Comparing band gaps across crystals of space group R3m

I calculated the band gaps of 9 crystals of space group R3m with PBE. The program used was ABINIT 10.8.3. The results are collected in the table. A relaxation with LDA was done first. The calculations here use the resulting structures. The calculations did not produce the mean atomic mass. It was worked out from the formula.

| crystal | mean atomic mass (u) | band gap (eV) |
|---|---|---|
| MgZnO2 | 30.4 | 1.6 |
| Al2Ga2InN5 | 37.8 | 1.9 |
| ZnAlInO4 | 38.7 | 2.1 |
| ScZnInO4 | 41.3 | 2.0 |
| InGaZnO4 | 44.8 | 1.4 |
| GaAlAs2 | 61.6 | 1.0 |
| TaNbCN | 75.0 | 0.0 |
| ZrWSiN | 79.3 | 0.0 |
| TaWCN | 97.7 | 0.0 |

When the band gap is larger, the mean atomic mass is usually lower. Comparing ZnAlInO4 and MgZnO2 shows an exception. The band gap is larger for ZnAlInO4 (2.1 eV) than for MgZnO2 (1.6 eV). The mean atomic mass, however, is higher for ZnAlInO4 (38.7 u) than for MgZnO2 (30.4 u).